**Band gaps, crystals that contain zinc**

Listed below are 8 crystals that contain zinc. Their band gaps were calculated in GPAW with SCAN. Structures were relaxed beforehand with PBE. Unlike the other columns, mean atomic mass follows directly from the formula.

| crystal | structure | band gap (eV) | mean atomic mass (u) |
|---|---|---|---|
| ZnCd3Te4 | P-43m | 0.94 | 114 |
| ZnCd3Te2Se2 | Cmm2 | 0.76 | 102 |
| ZnNi | CsCl type | 0.00 | 62 |
| Ba2ZnTeO6 | Fm-3m | 0.93 | 56 |
| ZnSnN2 | R-3m | 0.79 | 53 |
| Ba2ZnSeO6 | Fm-3m | 0.00 | 52 |
| Ba2ZnSO6 | Fm-3m | 0.00 | 47 |
| ZnAl2O4 | spinel | 4.44 | 26 |

In this table, band gap does not follow mean atomic mass in any clear way.